The band gap and effective electron mass given here for 6 crystals with the spinel structure that contain oxygen were obtained by calculation, with LDA as the method and SIESTA 5.4.2 as the code. Structural relaxation was carried out earlier with PBE, and the relaxed structures served as input for these calculations. The mean atomic mass listed here is derived from the formula, not computed by the workflow.

```
crystal  mean atomic mass (u)  band gap (eV)  electron mass (mₑ)
Sc2ZnO4                 31.33           2.93                 0.4
Sc2CdO4                 38.05           2.62                 0.3
CdAl2O4                 32.91           2.62                 0.3
Ga2CdO4                 45.12           1.47                 0.2
ZnIn2O4                 51.29           1.08                 0.2
In2CdO4                 58.01           0.75                 0.1
```

For most pairs of crystals in the table, the one whose effective electron mass is larger also has the larger band gap. Looking at the effective electron mass column, Sc2ZnO4 stands at the top with 0.4 mₑ, whereas In2CdO4, at 0.1 mₑ, has the smallest effective electron mass of the table. Calculations with LDA usually give band gaps that are smaller than the measured ones.